Table of formation energy, Fermi velocity and electron–phonon coupling constant for crystals of four elements

The formation energy, Fermi velocity and electron–phonon coupling constant of 6 crystals of four elements are listed below. They were computed with the unnamed plane-wave code, using r2SCAN.

```
crystal	structure	formation energy (eV/atom)	mean Fermi velocity (×10⁵ m/s)	electron–phonon coupling λ
WMoSiGe	P3m1	-0.028	4.32	0.2
TaMoAsC	P3m1	-0.197	3.02	0.5
IrRuWMo	Pmmm	-0.135	6.29	0.6
TiIrWMo	F-43m	-0.356	3.76	0.8
HfTiCO	P4/mmm	-1.809	6.36	0.8
TiAlCuIr	F-43m	-0.725	2.98	0.8
```

The electron–phonon coupling constant averages 0.8 over the 3 crystals that contain titanium. Over the rest it averages 0.4. Most crystals with a higher formation energy have a smaller electron–phonon coupling constant. The rule is not strict. The tendency fails for IrRuWMo and TaMoAsC. Of the two, IrRuWMo has the higher formation energy, with −0.135 eV/atom against −0.197 eV/atom. But the electron–phonon coupling constant of IrRuWMo is larger: 0.6 against 0.5.